Minimum direct gap and extinction coefficient at 193 nm of crystals that contain bismuth, calculated

The table gives minimum direct gap and extinction coefficient at 193 nm of 6 crystals that contain bismuth. These are calculated values, obtained with PBEsol in GPAW. The mean atomic mass is not a calculated result. It follows from the formula.

| crystal | minimum direct gap (eV) | extinction coefficient at 193 nm | mean atomic mass (u) |
|---|---|---|---|
| ScAg2BiS4 (P2/m) | 1.16 | 1.85 | 74.7 |
| Bi2TeO6 (Cmce) | 1.33 | 1.43 | 71.3 |
| BaSrBi2O6 (Cm) | 0.98 | 1.31 | 73.9 |
| Ba2TaBiO6 (C2/m) | 2.39 | 1.26 | 76.1 |
| Ba2BiSbO6 (R-3) | 2.75 | 1.15 | 70.1 |
| SrBi2O6 (P-31m) | 1.66 | 0.74 | 66.8 |

The extinction coefficient at 193 nm of ScAg2BiS4 is the highest in the set (1.85). The extinction coefficient at 193 nm of SrBi2O6 is the lowest (0.74). Sorting by extinction coefficient at 193 nm roughly reverses the order by minimum direct gap. A higher extinction coefficient at 193 nm mostly means a smaller minimum direct gap. ScAg2BiS4 and BaSrBi2O6 do not fit. With 1.85 against 1.31, ScAg2BiS4 has the higher extinction coefficient at 193 nm. Its minimum direct gap, 1.16 eV, is nonetheless larger than that of BaSrBi2O6, 0.98 eV.